**Table of density, formation energy and volume per atom for crystals that contain copper**

Calculations with r2SCAN, carried out in GPAW, yielded the density, formation energy and volume per atom of the 18 crystals that contain copper shown in the table.

| crystal | structure | density (g/cm³) | formation energy (eV/atom) | volume per atom (Å³) |
|---|---|---|---|---|
| TiCu | WC type | 6.5 | 0.1478 | 14.2 |
| TaCu | CsCl type | 13.6 | 0.1895 | 15.0 |
| Al3Cu | P-3m1 | 4.1 | −0.0330 | 14.7 |
| In4Cu3Sn | P4mm | 8.2 | 0.1022 | 19.6 |
| CuAgI2 | I4/mcm | 6.5 | 0.0469 | 27.3 |
| In12CuAg2Au | Pmm2 | 7.9 | −0.0400 | 24.3 |
| LiCu5 | P6/mmm | 6.6 | 0.0492 | 13.6 |
| ZnCu2PbS4 | I-4 | 5.3 | −0.4996 | 20.7 |
| AlCuNF | P3m1 | 4.4 | −1.4518 | 11.7 |
| CoCu2GeTe4 | I-42m | 6.0 | −0.1191 | 26.4 |
| Zn2GaCuSe4 | I-42m | 5.4 | −0.7134 | 22.3 |
| CuAgAu2Sn2 | Immm | 11.5 | −0.0421 | 19.3 |
| NaLiTiCu2Se4 | P-42m | 4.1 | −1.0004 | 23.6 |
| NbCu3Te4 | I-42m | 6.1 | −0.1648 | 26.9 |
| AlGaCu2Te2Se2 | C2 | 5.4 | −0.5098 | 24.5 |
| ZnCu2PbS4 | Pmn2_1 | 5.3 | −0.4908 | 20.7 |
| CuI | wurtzite | 5.7 | −0.3123 | 27.7 |
| Ni3Cu3Sn2 | R3m | 9.5 | −0.0080 | 13.3 |

- A higher density is in general accompanied by a higher formation energy.
- One departure is seen for CuAgAu2Sn2, whose density of 11.5 g/cm³ is higher than the 6.5 g/cm³ of TiCu, while its formation energy of −0.0421 eV/atom is lower than the 0.1478 eV/atom of TiCu.
- A mean formation energy of −0.7412 eV/atom is found for the 3 crystals that contain selenium. The others average −0.1751 eV/atom.